Below are 8 crystals with the wurtzite structure with their band gap and volume per atom, as calculated in VASP with BEEF-vdW. The mean atomic mass is simply derived from the formula, so it does not depend on the calculations.

| crystal | band gap (eV) | volume per atom (Å³) | mean atomic mass (u) |
|---|---|---|---|
| AlN | 4.24 | 10.648 | 20.5 |
| GaN | 1.72 | 11.880 | 41.9 |
| BS | 0.00 | 11.914 | 21.4 |
| InN | 0.00 | 16.320 | 64.4 |
| GaP | 1.40 | 21.001 | 50.3 |
| ZnTe | 1.01 | 30.232 | 96.5 |
| InAs | 0.00 | 30.258 | 94.9 |
| GaSb | 0.00 | 30.627 | 95.7 |

In terms of volume per atom, AlN sits at the low end with 10.648 Å³ and GaSb at the high end with 30.627 Å³. On the whole, the mean atomic mass and the volume per atom go up together: a higher mean atomic mass tends to come with a larger volume per atom. The trend breaks for GaN and BS. GaN has a mean atomic mass of 41.9 u and BS one of 21.4 u, yet the volume per atom is 11.880 Å³ for GaN and 11.914 Å³ for BS, so smaller for GaN. Crystals that contain nitrogen (3 of them) have a mean volume per atom of 12.949 Å³, compared with 24.806 Å³ for the others. In the series AlN 10.648 Å³, GaN 11.880 Å³, InN 16.320 Å³, only one element changes, moving down a group, and the volume per atom goes up every time.